This table holds 12 crystals that contain silicon. Its columns give the maximum zone-centre phonon frequency without LO shift, minimum optical phonon frequency and density. All values came from r2SCAN calculations in the unnamed plane-wave code.

| crystal | structure | max. phonon at Γ, no LO shift (cm⁻¹) | min. optical phonon at Γ (cm⁻¹) | density (g/cm³) |
|---|---|---|---|---|
| PtSi2 | fluorite | 301.53 | 255.4 | 8.71 |
| YbSi | Cmcm | 369.28 | 92.4 | 7.67 |
| CoPd3Si8 | Pm-3m | 397.45 | 105.6 | 5.60 |
| TaSi2 | Fddd | 435.65 | 150.1 | 9.02 |
| Ru4Si3Ge | R3 | 436.04 | 153.1 | 8.73 |
| SiGe3 | P-6m2 | 464.19 | 55.2 | 4.63 |
| Si6GeSn | P-42m | 474.23 | 88.9 | 3.38 |
| SiGe | R-3m | 489.48 | 92.1 | 3.91 |
| NbSi3N4 | Pm-3m | 519.67 | -382.6 | 4.83 |
| SiSn3O8 | C2/m | 806.34 | 123.6 | 6.51 |
| SiO2 | Imma | 1259.81 | -66.3 | 1.79 |
| SiC2N4 | Pn-3m | 2459.41 | -66.0 | 1.23 |

We saw a tendency in the table. Where the minimum optical phonon frequency was higher, the density was mostly higher too. Si6GeSn went against this. Its minimum optical phonon frequency was higher than that of NbSi3N4 (88.9 cm⁻¹ against -382.6 cm⁻¹). Yet its density was lower: 3.38 g/cm³ against 4.83 g/cm³.

PtSi2 was another exception. Its minimum optical phonon frequency was higher than that of TaSi2 (255.4 cm⁻¹ against 150.1 cm⁻¹). Yet its density was lower than that of TaSi2 (8.71 g/cm³ against 9.02 g/cm³). A similar minimum optical phonon frequency did not mean a similar density. YbSi and SiGe had minimum optical phonon frequency values of 92.4 cm⁻¹ and 92.1 cm⁻¹, but density values of 7.67 g/cm³ and 3.91 g/cm³. The density ranged from 1.23 g/cm³ for SiC2N4 to 9.02 g/cm³ for TaSi2. The table listed imaginary frequencies as negative numbers. So each negative entry pointed to an instability. The structure was not stable in this form.